**Films that contain indium: minimum direct gap, mean nearest-neighbour distance, electron affinity and surface energy**

This table reports calculated minimum direct gap, mean nearest-neighbour distance, electron affinity and surface energy for 10 films that contain indium. The calculations were made with PBEsol in the unnamed code.

```
crystal            crystal structure    film  minimum direct gap (eV)  mean nearest-neighbour distance (Å)  electron affinity (eV)  surface energy (J/m²)
In2AsN(11-20)                   P3m1   3.9 Å                     1.41                                2.183                     3.8                    0.3
GaIn3P4(010)                      Cm   8.2 Å                     1.41                                2.434                     4.0                    0.7
InAgS2(010)                   Pna2_1  12.3 Å                     1.00                                2.450                     4.8                    0.4
GaInAs2(11-20)                  P3m1   8.3 Å                     1.25                                2.495                     3.9                    0.5
Ga2In3As5(100)                  Imm2   8.4 Å                     1.00                                2.511                     4.0                    0.6
InP(110)                 zinc blende  16.6 Å                     0.96                                2.530                     4.2                    0.7
Ga3In3Sb2As4(010)                 Cm  19.2 Å                     0.27                                2.536                     4.3                    0.6
In5As3P2(11-20)                  R3m   6.4 Å                     0.75                                2.571                     4.6                    0.6
InAs(10-10)                 wurtzite   7.5 Å                     0.81                                2.595                     4.1                    0.5
In4CdSb4S(11-20)                 R3m   4.5 Å                     1.41                                2.677                     3.7                    0.3
```

As a tendency, the minimum direct gap and the electron affinity run in opposite directions: the crystals whose minimum direct gap is larger mostly have an electron affinity that is smaller. The tendency does not hold for InAgS2(010) and InAs(10-10). The minimum direct gap is 1.00 eV for InAgS2(010) and 0.81 eV for InAs(10-10), so it is larger for InAgS2(010), whereas the electron affinity of InAgS2(010) (4.8 eV) is larger than that of InAs(10-10) (4.1 eV).